# Films that contain barium and their calculated electron affinity and band gap

For 9 films that contain barium, the electron affinity and band gap given here were obtained from PBEsol calculations carried out with SIESTA. Each structure entered these calculations after a prior relaxation with r2SCAN.

| crystal | crystal structure | film | electron affinity (eV) | band gap (eV) |
|---|---|---|---|---|
| BaMgC2O6(11-20) | R-3m | 10.1 Å | 2.3 | 3.825 |
| BaSnS2(010) | P2_1/c | 12.1 Å | 1.7 | 1.904 |
| Ba2FeBiO6(110) | Fm-3m | 8.7 Å | 4.1 | 0.310 |
| BaHfAs2(11-20) | R-3m | 8.0 Å | 2.8 | 0.313 |
| BaZnF4(010) | Cmc2_1 | 14.6 Å | 2.3 | 4.894 |
| BaZrS3(100) | Pnma | 3.5 Å | 4.0 | 0.611 |
| BaRu2O6(11-20) | P-31m | 5.3 Å | 4.5 | 0.387 |
| BaO2(110) | I4/mmm | 16.0 Å | 0.6 | 2.145 |
| BaNiF4(010) | Cmc2_1 | 21.6 Å | 5.0 | 0.551 |

In general, a larger band gap goes along with a smaller electron affinity in this set. The tendency does not hold for every pair. BaZnF4(010) has the larger band gap (4.894 eV against 2.145 eV for BaO2(110)), yet its electron affinity of 2.3 eV is larger than that of BaO2(110), at 0.6 eV. The electron affinity ranges from 0.6 eV for BaO2(110) up to 5.0 eV for BaNiF4(010).